The table lists the effective hole mass, effective electron mass and band gap of 15 crystals that contain yttrium, all calculated with mBJ in VASP 6.6.1. Structures used here come from an earlier relaxation with PBEsol.

\begin{tabular}{lrrrr}
\hline
crystal & structure & hole mass (mₑ) & electron mass (mₑ) & band gap (eV) \\
\hline
YSc2AlN4 & P2/m & 0.4 & 0.36 & 1.227 \\
LuYO3 & P-3m1 & 1.2 & 1.10 & 5.856 \\
YScAlN3 & I4mm & 0.5 & 0.37 & 1.279 \\
YScAl2N4 & Cmmm & 0.4 & 0.37 & 1.733 \\
YSc2Al3N6 & P2/m & 0.4 & 0.41 & 1.691 \\
YSc3InN5 & Cm & 0.7 & 0.47 & 1.666 \\
YSc3InN5 & I4mm & 0.4 & 0.38 & 1.107 \\
YTaSi2O8 & I-4m2 & 3.2 & 2.95 & 4.821 \\
YSc2Ga2N5 & R-3m & 0.8 & 0.52 & 1.933 \\
YOF & R-3m & 2.9 & 1.40 & 6.646 \\
LaY5Ta2O14 & C2/m & 2.2 & 1.96 & 4.617 \\
YScAl2O6 & Imm2 & 1.5 & 1.92 & 5.018 \\
YAlN2 & P-4m2 & 1.3 & 0.36 & 2.128 \\
Y6ScInN8 & C2/m & 0.7 & 0.36 & 1.425 \\
YNbO4 & Cmmm & 2.7 & 1.01 & 3.200 \\
\hline
\end{tabular}

Of all entries, YOF shows the largest band gap and YSc3InN5 (I4mm) the smallest, with 6.646 eV and 1.107 eV respectively. Taken over the whole table, a larger effective hole mass is mostly found together with a larger band gap.

An exception is LuYO3 against YNbO4: LuYO3 has the larger band gap of the two (5.856 eV against 3.200 eV), yet its effective hole mass of 1.2 mₑ is smaller than that of YNbO4 (2.7 mₑ). Likewise, YScAl2N4 has a larger band gap than Y6ScInN8 (1.733 eV and 1.425 eV, respectively), but the effective hole mass of YScAl2N4 is smaller, at 0.4 mₑ against 0.7 mₑ. Averaged over the 6 crystals that contain oxygen, the band gap comes to 5.026 eV. For the others the mean is 1.577 eV.